# Calculated volume per atom and density of states near the Fermi level of crystals that contain nitrogen

The following table gives volume per atom and density of states near the Fermi level for 16 crystals that contain nitrogen. Each value is a calculated one. The method is PBEsol, and the program is VASP 6.6.1.

| crystal | structure | volume per atom (Å³) | DOS within 0.2 eV of the Fermi level (states/eV per atom) |
|---|---|---|---|
| B4AsN3 | Pmm2 | 7.5 | 0.046 |
| InBi3N4 | I4/mmm | 15.6 | 0.100 |
| TaNbN2 | C2/m | 10.4 | 0.188 |
| GaIn2Sb2N | P3m1 | 25.6 | 0.204 |
| Zr3W2N5 | P-6m2 | 11.2 | 0.254 |
| Ti2CrCN2 | P-3m1 | 9.2 | 0.305 |
| GaIn2Sb2N | I-4m2 | 25.2 | 0.337 |
| ZrHf2TaN4 | R-3m | 11.2 | 0.350 |
| Zr2Nb2C3N | R-3m | 11.7 | 0.352 |
| ZrTi3N4 | C2/m | 10.0 | 0.405 |
| Nb2CN | Pmmn | 10.8 | 0.415 |
| HfTiNO | R3m | 10.5 | 0.417 |
| MgN2 | I4/mmm | 9.7 | 0.507 |
| Zr2HfSiN2 | Amm2 | 16.6 | 0.531 |
| Mn6NiPtN2 | P4/mmm | 10.1 | 1.228 |
| Mn2Co2N | P4/mmm | 10.0 | 1.311 |

The volume per atom is largest for GaIn2Sb2N (P3m1), at 25.6 Å³. It is smallest for B4AsN3, at 7.5 Å³. The density of states near the Fermi level and the volume per atom show no clear relation in this table. Crystals that contain indium number 3. On average their volume per atom is 22.1 Å³, against 10.7 Å³ for the others.